### Volume per atom and density of elemental crystals

Using Quantum ESPRESSO 7.5 with rev-vdW-DF2, we calculated the volume per atom and density for 11 elemental crystals. The table shows what came out.

```json
[
  {"crystal": "Cu (fcc)", "volume per atom (Å³)": 11.518, "density (g/cm³)": 9.2},
  {"crystal": "In (fcc)", "volume per atom (Å³)": 26.910, "density (g/cm³)": 7.1},
  {"crystal": "Te (Cmmm)", "volume per atom (Å³)": 32.274, "density (g/cm³)": 6.6},
  {"crystal": "I (I4/mmm)", "volume per atom (Å³)": 38.517, "density (g/cm³)": 5.5},
  {"crystal": "Br (Immm)", "volume per atom (Å³)": 29.907, "density (g/cm³)": 4.4},
  {"crystal": "P (I4/mmm)", "volume per atom (Å³)": 15.599, "density (g/cm³)": 3.3},
  {"crystal": "Si (bcc)", "volume per atom (Å³)": 14.966, "density (g/cm³)": 3.1},
  {"crystal": "C (Fmmm)", "volume per atom (Å³)": 8.738, "density (g/cm³)": 2.3},
  {"crystal": "S (P3_221)", "volume per atom (Å³)": 23.347, "density (g/cm³)": 2.3},
  {"crystal": "S (C222_1)", "volume per atom (Å³)": 24.426, "density (g/cm³)": 2.2},
  {"crystal": "S (Pnnm)", "volume per atom (Å³)": 25.256, "density (g/cm³)": 2.1}
]
```

Knowing the density of a crystal here tells us little about its volume per atom. A crystal's density is its mean atomic mass divided by its volume per atom. In practice we take the mass in u and the volume in Å³, and then multiply by 1.6605 to express the density in g/cm³. The volume per atom spans from 8.738 Å³ for C to 38.517 Å³ for I.